### Minimum direct gap, density and volume per atom of crystals that contain phosphorus

For 6 crystals that contain phosphorus we calculated the minimum direct gap, density and volume per atom with r2SCAN+D4 in VASP, and the results are gathered in the table below. The mean atomic mass is not a result of the calculations but follows directly from the chemical formula.

| crystal | structure | minimum direct gap (eV) | density (g/cm³) | volume per atom (Å³) | mean atomic mass (u) |
|---|---|---|---|---|---|
| B2SbP | P-4m2 | 0.799 | 5.0 | 14.50 | 44 |
| Al5InAs5P | Cm | 1.857 | 3.9 | 23.04 | 55 |
| AlInP2 | Pmn2_1 | 1.945 | 3.7 | 22.69 | 51 |
| Al2GaAs2P | Imm2 | 2.071 | 3.9 | 21.76 | 51 |
| AlInP2 | P-4m2 | 2.137 | 3.7 | 22.69 | 51 |
| NaMgP | P4/nmm | 2.389 | 2.1 | 20.92 | 26 |

Looking at the minimum direct gap, the values span from 0.799 eV for B2SbP to 2.389 eV for NaMgP. As a rule of thumb for this table, a higher density goes along with a smaller minimum direct gap, though not in every case. The tendency does not hold for Al2GaAs2P and AlInP2 (Pmn2_1). Although the density of Al2GaAs2P is higher (3.9 g/cm³ against 3.7 g/cm³), its minimum direct gap is larger than that of AlInP2 (Pmn2_1) (2.071 eV against 1.945 eV).